### Computed surface energy, ionisation energy, minimum direct gap and electron affinity across films with (10-10) faces that contain oxygen

Below are 7 films with (10-10) faces that contain oxygen with their surface energy, ionisation energy, minimum direct gap and electron affinity. Each value was computed in VASP at the r2SCAN level.

\begin{tabular}{lrrrrrr}
\hline
crystal & crystal structure & film & surface energy (J/m²) & ionisation energy (eV) & minimum direct gap (eV) & electron affinity (eV) \\
\hline
Mg3Zn2CdO6(10-10) & P31m & 10.0 Å & 1.31 & 6.1 & 2.234 & 3.819 \\
KAlMo2O8(10-10) & P-3m1 & 9.7 Å & 2.23 & 6.6 & 0.779 & 5.957 \\
YAuO2(10-10) & P6\_3/mmc & 9.2 Å & 0.82 & 5.5 & 3.085 & 2.586 \\
MgO(10-10) & wurtzite & 5.7 Å & 1.47 & 5.8 & 3.662 & 2.239 \\
MgZn3Cd2O6(10-10) & P31m & 15.3 Å & 0.94 & 5.8 & 1.370 & 4.452 \\
AlInO3(10-10) & P6\_3/mmc & 11.4 Å & 1.17 & 5.7 & 1.958 & 3.871 \\
ScAl2GaO6(10-10) & P-3m1 & 10.9 Å & 1.36 & 6.2 & 3.016 & 3.243 \\
\hline
\end{tabular}

The order by electron affinity is the order by minimum direct gap turned around, row for row.